Calculations with PBEsol in the unnamed code were performed for 10 crystals with the cubic Laves structure that contain cobalt, and the resulting lattice parameter a and maximum zone-centre phonon frequency without LO shift are collected in the table below.

```
crystal   a (Å)  max. phonon at Γ, no LO shift (cm⁻¹)
ZrCo2    6.8026                                 312.6
TiCo2    6.5529                                 392.6
MnCo2    6.5348                                 440.4
Co2Mo    6.5339                                 415.5
ThCo2    7.1141                                 253.8
NbCo2    6.6454                                 367.1
ScCo2    6.7746                                 331.7
Co2W     6.5341                                 430.8
LuCo2    6.9482                                 283.6
TaCo2    6.6432                                 375.5
```

- The maximum zone-centre phonon frequency without LO shift ranges from 253.8 cm⁻¹ for ThCo2 to 440.4 cm⁻¹ for MnCo2.
- As a rule, the crystals with the higher maximum zone-centre phonon frequency without LO shift are those with the smaller lattice parameter a.
- An exception is found in MnCo2 and Co2Mo: MnCo2 has the higher maximum zone-centre phonon frequency without LO shift of the two (440.4 cm⁻¹ against 415.5 cm⁻¹), yet its lattice parameter a is larger than that of Co2Mo (6.5348 Å against 6.5339 Å).